Crystals that contain vanadium: calculated net spin moment per atom and degree of spin polarisation near the Fermi level

For 7 crystals that contain vanadium, the net spin moment per atom and degree of spin polarisation near the Fermi level were calculated with vdW-DF2 using SIESTA 5.4.2, and the results are collected in the following table. Structural relaxation had been carried out with PBE+D3(BJ) before the properties were calculated.

\begin{tabular}{lrrr}
\hline
crystal & structure & net moment per atom (μB) & degree of spin polarisation (\%) \\
\hline
VReTeS3 & P3m1 & 0.12 & 30 \\
VMoSeS3 & P3m1 & 0.14 & 49 \\
VSnSe2S2 & C2/m & 0.15 & 52 \\
TaVSe2S2 & P3m1 & 0.16 & 14 \\
ZrVSe2S2 & Pm & 0.18 & 80 \\
VPtTe4 & C2/m & 0.26 & 48 \\
VPtTe2Se2 & P2/m & 0.27 & 40 \\
\hline
\end{tabular}

The degree of spin polarisation near the Fermi level and the net spin moment per atom do not appear to be related in any consistent way for these crystals. Among all entries, the highest degree of spin polarisation near the Fermi level is found for ZrVSe2S2 and the lowest degree of spin polarisation near the Fermi level for TaVSe2S2, with values of 80 % and 14 % respectively.